**Computed bulk modulus, longitudinal speed of sound and Poisson's ratio across crystals of space group Cm**

This table brings together the bulk modulus, longitudinal speed of sound and Poisson's ratio of 8 crystals of space group Cm. The numbers come from calculations with EAM in LAMMPS.

| crystal | bulk modulus (GPa) | longitudinal speed of sound (km/s) | Poisson's ratio |
|---|---|---|---|
| TaW2Mo2 | 263 | 5.284 | 0.300 |
| Ti2Al3Cu | 76 | 5.417 | 0.311 |
| Al5CoPt | 107 | 5.212 | 0.319 |
| NiCu2Pt | 175 | 4.350 | 0.346 |
| Fe2CoNi | 144 | 4.938 | 0.355 |
| FeCoNi4Pt3 | 199 | 4.343 | 0.372 |
| NiPd2Pt2 | 253 | 4.659 | 0.380 |
| TiAu4Pt4 | 189 | 3.522 | 0.425 |

The longitudinal speed of sound spans from 3.522 km/s for TiAu4Pt4 up to 5.417 km/s for Ti2Al3Cu. Crystals with a higher longitudinal speed of sound mostly have a lower Poisson's ratio, though the trend is not strict. Compare Ti2Al3Cu with TaW2Mo2: the longitudinal speed of sound is higher for Ti2Al3Cu (5.417 km/s against 5.284 km/s), while the Poisson's ratio is higher (0.311 against 0.300). The 5 crystals that contain platinum have a mean longitudinal speed of sound of 4.417 km/s, compared with 5.213 km/s for the rest.